For 8 crystals of the NiAs type that contain selenium, the lattice parameter c, mean nearest-neighbour distance and density were obtained from PET-MAD-S 1.6 calculations in UPET and are collected in the following table. Unlike the other columns, the mean atomic mass is determined by the composition alone and was not calculated.

```
crystal  mean atomic mass (u)  c (Å)  mean nearest-neighbour distance (Å)  density (g/cm³)
NbSe                    85.94   7.21                                2.648            8.104
CdSe                    95.69   6.73                                2.852            6.855
TiSe                    63.42   6.72                                2.603            6.104
GaSe                    74.35   6.69                                2.748            5.974
ScSe                    61.96   6.63                                2.748            4.976
PdSe                    92.70   5.80                                2.650            8.303
PtSe                   137.03   5.51                                2.675           12.093
NiSe                    68.83   5.25                                2.481            7.565
```

On the whole, crystals with a higher mean atomic mass are found to have a higher density. This tendency does not hold for CdSe and NbSe. Although CdSe has the higher mean atomic mass of the two (95.69 u against 85.94 u), its density, 6.855 g/cm³, is lower than that of NbSe, 8.104 g/cm³. Despite its heavier atoms, CdSe is less dense than NbSe because its atoms take up more room, with a volume per atom of 23.180 Å³ against 17.608 Å³. As the density is the mean atomic mass divided by the volume per atom, this fully accounts for the result. Among the crystals considered, PtSe has the highest density, at 12.093 g/cm³, while the lowest density, 4.976 g/cm³, is obtained for ScSe.